The table below lists the formation energy, volume per atom and density of 12 crystals that contain platinum, calculated with r2SCAN in GPAW.

```
crystal      structure  formation energy (eV/atom)  volume per atom (Å³)  density (g/cm³)
Cu2Pt            P-3m1                      -0.110                13.124            13.59
Co3PtSi8          Cmmm                      -0.406                13.361             6.18
AlCuPt            Imma                      -0.465                13.504            11.71
NiPd2PtSi4          Pm                      -0.525                14.261             8.43
CoNi2Pt3Si3      I-4m2                      -0.132                14.493            10.77
Pt3IrSi4            Cm                      -0.717                14.884            12.41
TiPt         CsCl type                      -0.825                15.837            12.74
PtS          rock salt                      -0.069                15.849            11.90
LiAgPtSn         F-43m                      -0.420                16.793            10.60
MnPtBi        P4_2/mmc                      -0.238                22.299            11.39
PtSb          P6_3/mmc                      -0.223                24.584            10.70
Rb2PtSi2         P-3m1                      -0.091                40.807             3.44
```

The volume per atom and the formation energy appear to be unrelated in this table.